The table lists the mean nearest-neighbour distance and density of states near the Fermi level of 20 crystals that contain copper, calculated with r2SCAN in VASP. Unlike the other columns, the mean atomic mass comes from the formula, not from the calculations. These results say nothing about whether each crystal can be made. Some exist only on paper.

```
crystal             mean nearest-neighbour distance (Å)  mean atomic mass (u)  DOS within 0.2 eV of the Fermi level (states/eV per atom)
LiCu2N2 (I4/mmm)                                   1.92                  32.4                                                      0.211
Lu2CuO4 (I4/mmm)                                   2.08                  68.2                                                      0.095
BeCuSn2As4 (I-4)                                   2.38                  76.2                                                      0.372
GaCu2AgSe4 (I-42m)                                 2.42                  77.6                                                      0.666
AlNiCu (Imma)                                      2.46                  49.7                                                      0.486
AlNiCu2 (Heusler)                                  2.48                  53.2                                                      0.391
NiCu4AgBi2 (Pm)                                    2.52                 104.8                                                      0.372
Al4CuPt (P4/mmm)                                   2.52                  61.1                                                      0.336
Al6Cu2Ag (P2/m)                                    2.53                  44.1                                                      0.243
ZnCu6Bi (Pmm2)                                     2.54                  82.0                                                      0.268
Cu2Pt (P-3m1)                                      2.55                 107.4                                                      0.334
Cu3Sn (P6_3/mmc)                                   2.61                  77.3                                                      0.248
Cu2AgSn (R3m)                                      2.63                  88.4                                                      0.212
Cu3Au3Sn2 (Amm2)                                   2.65                 127.4                                                      0.258
CuAu (CsCl type)                                   2.66                 130.3                                                      0.291
CuAu (P4/mmm)                                      2.70                 130.3                                                      0.291
InCu2Au2Sb (I4mm)                                  2.70                 126.3                                                      0.287
LuCuSn (P6_3mc)                                    2.73                 119.1                                                      0.129
InCu (WC type)                                     2.75                  89.2                                                      0.290
CuAg2Sn (Pmm2)                                     2.84                  99.5                                                      0.257
```

Of these, GaCu2AgSe4 has the highest density of states near the Fermi level (0.666 states/eV per atom) and Lu2CuO4 the lowest density of states near the Fermi level (0.095 states/eV per atom). No clear link between mean nearest-neighbour distance and density of states near the Fermi level appears in these data. Those that contain nickel, 3 in all, average 0.416 states/eV per atom in density of states near the Fermi level. The remaining crystals average 0.282 states/eV per atom.